The table lists the band gap and effective hole mass of 8 crystals that contain lead, calculated with optB86b-vdW in VASP. We take the crystal structures from an earlier relaxation with r2SCAN. The formula alone fixes the mean atomic mass, so it is not a calculated result.

```
crystal     structure  mean atomic mass (u)  band gap (eV)  hole mass (mₑ)
PbTe         P6_3/mmc                 167.4          1.136             0.2
HfTiPb2O6      P4/mmm                  73.7          1.659             0.5
HfTiPb2O6        Amm2                  73.7          2.762             0.5
Ti2SnPb3O9         Cm                  65.3          2.338             0.7
NbPb2BiO6        Amm2                  81.2          1.745             0.7
CaHf2PbO6       I-42m                  70.0          3.430             1.4
CsRbPb2Br6     Pmn2_1                 111.2          2.796             1.5
WPbO4           P2_13                  75.8          4.451             4.4
```

WPbO4 has the largest band gap in the table, 4.451 eV, and PbTe the smallest, 1.136 eV. Crystals with a larger band gap mostly have a larger effective hole mass as well. HfTiPb2O6 (Amm2) and NbPb2BiO6 go against this tendency: HfTiPb2O6 (Amm2) has the larger band gap (2.762 eV against 1.745 eV), yet its effective hole mass is smaller (0.5 mₑ against 0.7 mₑ).